This table collects calculated density of states near the Fermi level and density for 15 crystals that contain zirconium, obtained with LDA in VASP.

| crystal | structure | DOS within 0.2 eV of the Fermi level (states/eV per atom) | density (g/cm³) |
|---|---|---|---|
| Zr2Ni | I4/mcm | 0.983 | 7.760 |
| ZrAlNi2 | P6_3/mmc | 0.700 | 7.038 |
| ZrIr3 | Cu3Au type | 0.663 | 18.395 |
| Zr2Ag | I4/mmm | 0.661 | 8.029 |
| ZrTi2MoSi4 | Pmm2 | 0.651 | 5.471 |
| ZrZnNi4 | F-43m | 0.583 | 8.958 |
| ZrVN2 | R-3m | 0.472 | 7.120 |
| ZrNb4N5 | I4/mmm | 0.397 | 8.333 |
| Zr2HfNbSi4 | Pm | 0.390 | 7.209 |
| Zr3NbN4 | P-6m2 | 0.378 | 7.809 |
| Zr2RuN3 | P-3m1 | 0.315 | 8.415 |
| ZrTaAlC | P6_3mc | 0.312 | 8.526 |
| Zr3CN2 | P-3m1 | 0.300 | 7.265 |
| ZrTiSi2 | Pmc2_1 | 0.298 | 5.150 |
| ZrTa3AlC5 | R3m | 0.224 | 10.999 |

The highest density in the table belongs to ZrIr3, at 18.395 g/cm³, and the lowest to ZrTiSi2, at 5.150 g/cm³. In this set, the density does not follow the density of states near the Fermi level in any clear way. The density of states near the Fermi level is almost equal for ZrIr3 and Zr2Ag, at 0.663 states/eV per atom and 0.661 states/eV per atom. Their densities differ clearly, at 18.395 g/cm³ and 8.029 g/cm³.